Calculated effective electron mass, volume per atom, density and effective hole mass for crystals of four elements

Here we compare effective electron mass, volume per atom, density and effective hole mass for 10 crystals of four elements. The values come from calculations with PBE+D4, run in CP2K.

```
crystal	electron mass (mₑ)	volume per atom (Å³)	density (g/cm³)	hole mass (mₑ)
Al4Sb2AsP (Pm)	0.338	25.070	3.787	0.326
Al2Ga2As3P (Cm)	0.091	22.196	4.200	0.184
Zn2HgSe2S (I-4m2)	0.051	23.800	6.062	0.127
Ga4TeSeS2 (R3m)	0.134	23.961	4.761	0.257
AlGa2As2P (Imm2)	0.088	22.011	4.366	0.169
SrZnAsF (P4/nmm)	0.221	19.234	5.329	0.348
Na4SrTe2F2 (P4/mmm)	0.382	31.133	2.802	0.989
KLi6BiO6 (R-3m)	0.492	11.024	4.150	1.769
MgZn2Se2S (I-4m2)	0.144	22.891	4.172	0.342
ZnCd3Te2Se2 (Cmm2)	0.057	30.166	5.613	0.146
```

The highest density belongs to Zn2HgSe2S (6.062 g/cm³). The lowest density belongs to Na4SrTe2F2 (2.802 g/cm³). Crystals with a larger effective electron mass mostly have a lower density. The trend is not strict. One exception is SrZnAsF compared with Al2Ga2As3P. The effective electron mass of SrZnAsF is larger (0.221 mₑ against 0.091 mₑ). Its density, 5.329 g/cm³, is still higher than the 4.200 g/cm³ of Al2Ga2As3P. Split the table in two. The 4 crystals that contain zinc average 5.294 g/cm³ in density, the others 4.011 g/cm³.